### Films with (110) faces: density of states near the Fermi level, mean nearest-neighbour distance and work function

The following table gives the density of states near the Fermi level, mean nearest-neighbour distance and work function for 8 films with (110) faces. The values are results of r2SCAN calculations run in the unnamed code.

```
crystal,crystal structure,film,DOS within 0.2 eV of the Fermi level (states/eV per atom),mean nearest-neighbour distance (Å),work function (eV)
Al2CoNi(110),P4/mmm,7.9 Å,0.591,2.4167,4.88
CrAl(110),P4/nmm,12.6 Å,0.568,2.4335,4.67
TaAlCo2(110),Heusler,8.3 Å,0.564,2.4888,4.64
V(110),bcc,6.3 Å,1.507,2.5071,4.93
Al2CuRu(110),P4/mmm,6.4 Å,0.380,2.5525,4.78
Pt(110),fcc,4.2 Å,2.330,2.6368,5.32
LiAg(110),CsCl type,11.1 Å,0.287,2.6757,3.43
Li5Mg2(110),–,"11 Å, Mg at the surface",0.496,3.0526,3.60
```

The highest density of states near the Fermi level in the table belongs to Pt(110) (2.330 states/eV per atom), whereas the lowest density of states near the Fermi level is found for LiAg(110) (0.287 states/eV per atom). The data suggest that work function and density of states near the Fermi level are linked, in the sense that a higher density of states near the Fermi level is mostly found together with a larger work function. The trend does not hold for all pairs. The work function of Al2CuRu(110) is larger than that of TaAlCo2(110) (4.78 eV against 4.64 eV), but its density of states near the Fermi level is lower (0.380 states/eV per atom against 0.564 states/eV per atom). The crystals Al2CoNi(110) and V(110) have nearly the same work function (4.88 eV and 4.93 eV) but clearly different values of density of states near the Fermi level (0.591 states/eV per atom and 1.507 states/eV per atom). Separating out the 4 crystals that contain aluminium gives a mean density of states near the Fermi level of 0.526 states/eV per atom for this subset and 1.155 states/eV per atom for the others.